# Crystals that contain titanium and their computed elastic constant C12, transverse speed of sound and shear modulus

The values of elastic constant C12, transverse speed of sound and shear modulus below were calculated, not measured. They cover 9 crystals that contain titanium and were obtained with r2SCAN in VASP.

```
crystal             C12 (GPa)  transverse speed of sound (km/s)  shear modulus (GPa)
Ti4CN3 (Pm-3m)          119.3                               6.4                217.9
ZrTiCN (P4/mmm)         166.0                               5.6                188.2
Ti2Co3Ir3 (R-3m)        173.5                               3.3                148.9
Ba2HfTiO6 (P4mm)         95.9                               3.8                103.9
TiP (rock salt)          48.1                               4.6                 89.1
TiSF2 (P4/mmm)           15.6                               4.5                 55.6
TiSiO4 (F-43m)          109.7                               3.9                 28.3
TiCdCu2Se4 (I-42m)       58.3                               1.8                 17.1
Ti3TlN (Pm-3m)          163.3                               1.3                 14.6
```

The transverse speed of sound ranges from 1.3 km/s for Ti3TlN to 6.4 km/s for Ti4CN3. As a tendency, a higher shear modulus goes with a higher transverse speed of sound. The tendency does not hold for Ti2Co3Ir3 and TiSF2. Ti2Co3Ir3 has a higher shear modulus (148.9 GPa vs. 55.6 GPa). Its transverse speed of sound is nonetheless lower (3.3 km/s vs. 4.5 km/s).